Crystals of space group Pm that contain oxygen: calculated volume per atom and net spin moment per atom

For 20 crystals of space group Pm that contain oxygen, we calculated the volume per atom and net spin moment per atom with PBEsol, using VASP 6.6.1. The results are collected in the table below.

```
crystal     volume per atom (Å³)  net moment per atom (μB)
Ti3VO6                      10.4                     0.012
TiRuWMoO8                   10.7                     0.030
MgZnCu2O4                   11.5                     0.069
HfTi2VO8                    17.1                     0.083
La2ScTiO6                   15.3                     0.100
Mg2CdCuO4                   12.7                     0.125
CuSiH2O4                     7.6                     0.125
Nb2VMoO8                    11.0                     0.139
HfTiV2O8                    16.6                     0.166
TaNb2VO8                    11.3                     0.216
TiV3O8                      15.8                     0.250
TiTaV2O8                    10.5                     0.250
Mg2ZnNiO4                   11.6                     0.250
Mg2CdCoO4                   12.8                     0.379
La2ScFeO6                   14.9                     0.425
LiNbFeBiO6                  13.7                     0.500
GdYH2O4                     11.1                     0.875
Mn4S5O3                     14.1                     0.945
MgCo3O4                     11.0                     1.124
MgMn2CdO4                   13.5                     1.237
```

The largest net spin moment per atom in the table belongs to MgMn2CdO4 (1.237 μB), and the smallest to Ti3VO6 (0.012 μB). Sorting the crystals by volume per atom does not bring any clear order into their net spin moments per atom.